# Table of band gaps on the k-point mesh for crystals of space group I422

We calculate the band gaps on the k-point mesh of 9 crystals of space group I422 with r2SCAN in VASP, and the table below gives the results. These calculations start from structures that we relax beforehand with PBE+U. A gap below 0.1 eV counts as zero. We add the mean atomic mass from the formula. It is not a result of the calculations.

<table>
<tr><th>crystal</th><th>mean atomic mass (u)</th><th>gap on the k-point mesh (eV)</th></tr>
<tr><td>LiLaMn2F8</td><td>33.98</td><td>3.9</td></tr>
<tr><td>NaLaMn2F8</td><td>35.31</td><td>3.6</td></tr>
<tr><td>NaLuNi2F8</td><td>38.94</td><td>2.3</td></tr>
<tr><td>NaYNi2F8</td><td>31.77</td><td>2.3</td></tr>
<tr><td>KTbCo2F8</td><td>38.99</td><td>1.8</td></tr>
<tr><td>KLuCo2F8</td><td>40.33</td><td>1.8</td></tr>
<tr><td>CaNi2F8</td><td>28.13</td><td>1.6</td></tr>
<tr><td>Fe2PbF8</td><td>42.81</td><td>1.6</td></tr>
<tr><td>MgCo2F8</td><td>26.74</td><td>1.1</td></tr>
</table>

In this table, band gap on the k-point mesh and mean atomic mass show no clear relation. The band gap on the k-point mesh ranges from 1.1 eV for MgCo2F8 to 3.9 eV for LiLaMn2F8.